This table collects calculated band gap and surface energy for 9 films with (010) faces that contain indium, obtained with PBE as implemented in GPAW.

```json
[
  {"crystal": "AlIn2As3(010)", "crystal structure": "Cc", "film": "12.8 Å", "band gap (eV)": 0.85, "surface energy (J/m²)": 0.565},
  {"crystal": "InSb(010)", "crystal structure": "Pmmn", "film": "15.0 Å", "band gap (eV)": 0.00, "surface energy (J/m²)": 0.321},
  {"crystal": "GaIn2SbAs2(010)", "crystal structure": "Imm2", "film": "19.6 Å", "band gap (eV)": 0.23, "surface energy (J/m²)": 0.472},
  {"crystal": "InCd(010)", "crystal structure": "Cmmm", "film": "18.9 Å", "band gap (eV)": 0.00, "surface energy (J/m²)": 0.353},
  {"crystal": "GaInAs2(010)", "crystal structure": "Cm", "film": "6.3 Å", "band gap (eV)": 0.46, "surface energy (J/m²)": 0.519},
  {"crystal": "ScInS3(010)", "crystal structure": "Cm", "film": "7.6 Å", "band gap (eV)": 1.51, "surface energy (J/m²)": 0.396},
  {"crystal": "YScInN3(010)", "crystal structure": "Imm2", "film": "9.5 Å", "band gap (eV)": 1.29, "surface energy (J/m²)": 0.882},
  {"crystal": "Al5In(010)", "crystal structure": "C2/m", "film": "18.2 Å", "band gap (eV)": 0.00, "surface energy (J/m²)": 0.882},
  {"crystal": "In5As2P3(010)", "crystal structure": "Cm", "film": "4.3 Å", "band gap (eV)": 1.71, "surface energy (J/m²)": 0.420}
]
```

Between band gap and surface energy, the table shows no evident trend.